# Table of longitudinal speed of sound, Poisson's ratio, shear modulus and effective electron mass for crystals that contain zinc

For 9 crystals that contain zinc I ran PBEsol calculations in VASP to get the longitudinal speed of sound, Poisson's ratio, shear modulus and effective electron mass. The values are in the table.

| crystal | longitudinal speed of sound (km/s) | Poisson's ratio | shear modulus (GPa) | electron mass (mₑ) |
|---|---|---|---|---|
| Li4MgZn3As4 (P-43m) | 5.108 | 0.21 | 41.5 | 0.07 |
| Mg2Zn3O5 (Imm2) | 6.470 | 0.36 | 41.5 | 0.24 |
| ZnCdSi2As4 (I-4) | 4.963 | 0.28 | 37.5 | 0.07 |
| Mg2Zn3CdO6 (Cm) | 5.925 | 0.37 | 36.0 | 0.19 |
| Zn2TeSe (Pmc2_1) | 4.029 | 0.31 | 25.4 | 0.09 |
| MgSc4ZnSe8 (F-43m) | 4.583 | 0.35 | 22.1 | 0.25 |
| Zn3CdTe4 (P-43m) | 3.600 | 0.31 | 20.6 | 0.08 |
| MgZnSe2 (Cm) | 4.371 | 0.34 | 19.3 | 0.14 |
| MgZnCdSe3 (P3m1) | 4.023 | 0.35 | 17.7 | 0.11 |

I split the table: the 6 crystals that contain magnesium average 0.17 mₑ in effective electron mass, the remaining ones 0.08 mₑ. Where the Poisson's ratio is higher, the effective electron mass is usually larger too. The rule is not strict. Compare Mg2Zn3CdO6 and MgSc4ZnSe8. The Poisson's ratio of Mg2Zn3CdO6 is higher (0.37 against 0.35), and still its effective electron mass is smaller (0.19 mₑ against 0.25 mₑ).